## Point defects in crystals that contain silicon: outward shift of the neighbours, maximum gap near the Fermi level and maximum shift of a host atom

The table below lists the outward shift of the neighbours, maximum gap near the Fermi level and maximum shift of a host atom of 13 point defects in crystals that contain silicon, calculated with PBEsol in VASP.

```
crystal	crystal structure	defect	mean outward shift of neighbours (Å)	max. gap near the Fermi level (eV)	max. shift of a host atom (Å)
SiC	P6_3mc	Si vacancy (site 3 of 3), cell of 47 atoms	0.253	0.5	0.3
ZrHfSi2O8	I-4m2	O vacancy (site 2 of 2), cell of 35 atoms	-0.237	2.6	0.3
Si2GeN4	Cc	Si-on-Ge antisite, cell of 28 atoms	-0.086	3.4	0.1
Si4SnC5	P3m1	Sn-on-Si antisite (site 4 of 4), cell of 30 atoms	0.196	0.5	0.2
Si3N4	I-43d	N vacancy, cell of 27 atoms	-0.063	1.8	0.1
SiGeO4	P1	Si vacancy (site 2 of 2), cell of 23 atoms	-0.241	2.2	0.4
Mg2SiSnN4	I-4	Mg vacancy (site 2 of 2), cell of 31 atoms	0.198	1.0	0.2
SiO2	C2/c	O vacancy (site 2 of 3), cell of 35 atoms	-0.334	5.4	0.6
SiP	–	Si-on-P antisite (site 1 of 3), sheet, cell of 36 atoms	0.092	1.2	0.1
Hf2SiGeO8	I-4	Ge-on-Hf antisite (site 1 of 2), cell of 24 atoms	-0.031	2.2	0.2
Si4GeSnN8	Pm	Si vacancy (site 1 of 4), cell of 27 atoms	0.239	1.6	0.6
SiGe2SnO8	Cmm2	O vacancy (next to 2 Ge and 1 Sn), cell of 23 atoms	-0.096	1.6	0.3
Si3GeO8	C2	Ge-on-Si antisite (site 2 of 2), cell of 24 atoms	0.115	4.5	0.2
```

Taken as a whole, the table shows a tendency for the maximum gap near the Fermi level to be smaller in crystals whose outward shift of the neighbours is larger. Not every pair follows the pattern. For the Ge-on-Si antisite in Si3GeO8 and the O vacancy in SiGe2SnO8, the outward shifts of the neighbours are 0.115 Å and -0.096 Å, so the Ge-on-Si antisite in Si3GeO8 has the larger outward shift of the neighbours, yet the maximum gaps near the Fermi level are 4.5 eV and 1.6 eV, and the maximum gap near the Fermi level of the Ge-on-Si antisite in Si3GeO8 is the larger one. The 6 crystals that contain oxygen have a mean maximum gap near the Fermi level of 3.1 eV, and the others one of 1.4 eV.